Calculated with PBEsol in Quantum ESPRESSO 7.5, the bulk modulus, mean nearest-neighbour distance, elastic constant C11 and band gap of 10 crystals of space group Pm-3m are collected in the table below.

```
crystal  bulk modulus (GPa)  mean nearest-neighbour distance (Å)  C11 (GPa)  band gap (eV)
Hf3NbC4               274.3                                 2.28        586          0.000
NbSe                  134.7                                 2.49        335          0.000
Sc3InN                115.3                                 2.39        235          0.000
Sc3InB                 82.5                                 2.51        169          0.000
Ca3GeO                 63.4                                 2.53        135          0.000
La3PbC                 64.5                                 2.80        133          0.000
La3AlC                 59.9                                 2.78        109          0.000
Ca3GeN                 60.4                                 2.57        109          0.000
Ag3IO                  78.8                                 2.46         91          0.000
K3TeF                  22.6                                 2.82         46          2.472
```

With 274.3 GPa, Hf3NbC4 has the highest bulk modulus listed, while K3TeF has the lowest at 22.6 GPa. As a rule, a higher bulk modulus goes with a smaller mean nearest-neighbour distance in this table, though not in every case. Not every pair follows this. For La3PbC, the bulk modulus is higher than for Ca3GeN (64.5 GPa against 60.4 GPa), but the mean nearest-neighbour distance is larger (2.80 Å against 2.57 Å). Calculations at the PBEsol level usually give band gaps smaller than those measured.